**Crystals of space group P-43m and their density, lattice parameter a and band gap**

Below are 12 crystals of space group P-43m with their density, lattice parameter a and band gap. The values come from calculations with optB88-vdW, run in CP2K.

| crystal | density (g/cm³) | a (Å) | band gap (eV) |
|---|---|---|---|
| CuBC4N4 | 1.863 | 5.418 | 3.32 |
| AlGa3P4 | 3.559 | 5.518 | 1.60 |
| Al4As3P | 3.309 | 5.672 | 1.61 |
| Ga4As3P | 4.771 | 5.709 | 0.23 |
| Al4Sb3P | 3.795 | 6.042 | 0.84 |
| Ga4Sb3P | 5.023 | 6.066 | 0.00 |
| GaIn3As4 | 5.204 | 6.107 | 0.00 |
| In4As3P | 5.087 | 6.157 | 0.00 |
| Ga4BiSb3 | 5.657 | 6.303 | 0.00 |
| Cd4TeSe3 | 5.353 | 6.321 | 0.31 |
| Ga4Bi3Sb | 6.439 | 6.423 | 0.00 |
| In4BiSb3 | 5.643 | 6.725 | 0.00 |

The lattice parameter a and the density tend to rise together. A larger lattice parameter a mostly goes with a higher density. Al4As3P is an exception. Its lattice parameter a is larger than that of AlGa3P4 (5.672 Å against 5.518 Å). But its density is lower: 3.309 g/cm³ against 3.559 g/cm³. Consider Al4As3P 5.672 Å, Ga4As3P 5.709 Å, In4As3P 6.157 Å. One element goes down a group from each crystal to the next. The lattice parameter a rises every time. The largest value of the lattice parameter a is 6.725 Å, for In4BiSb3. The smallest is 5.418 Å, for CuBC4N4. Among the crystals, 3 contain bismuth. On average, their lattice parameter a is 6.484 Å. The remaining crystals average 5.890 Å.